Calculated values: mean nearest-neighbour distance and density of states near the Fermi level of sheets that contain selenium

The table lists mean nearest-neighbour distance and density of states near the Fermi level for 13 sheets that contain selenium. All values were calculated with r2SCAN in VASP.

| crystal | mean nearest-neighbour distance (Å) | DOS within 0.2 eV of the Fermi level (states/eV per atom) |
|---|---|---|
| TiMoTe2Se2 | 2.59 | 0.55 |
| Ti4Te5Se3 | 2.64 | 0.36 |
| Ga3Au3Te2Se4 | 2.47 | 0.23 |
| NbMoTeSe3 | 2.58 | 0.50 |
| ZrSnSe4 | 2.69 | 0.13 |
| CrSe2 | 2.49 | 0.60 |
| TiSnTe2Se2 | 2.67 | 0.19 |
| TiReSe4 | 2.52 | 0.32 |
| Ga3Hg3Te2Se4 | 2.53 | 0.24 |
| VWSe4 | 2.51 | 0.33 |
| Na3Ga3Te2Se4 | 2.55 | 0.30 |
| TiReSeS3 | 2.40 | 0.25 |
| TaMoTe3Se | 2.66 | 0.63 |

The density of states near the Fermi level ranges from 0.13 states/eV per atom for ZrSnSe4 to 0.63 states/eV per atom for TaMoTe3Se. In this table, the mean nearest-neighbour distance does not clearly track the density of states near the Fermi level. TiSnTe2Se2 and TaMoTe3Se nearly match in mean nearest-neighbour distance, at 2.67 Å and 2.66 Å. They differ clearly in density of states near the Fermi level, at 0.19 states/eV per atom and 0.63 states/eV per atom. Of these crystals, 3 contain molybdenum. Their mean density of states near the Fermi level is 0.56 states/eV per atom, against 0.29 states/eV per atom for the others.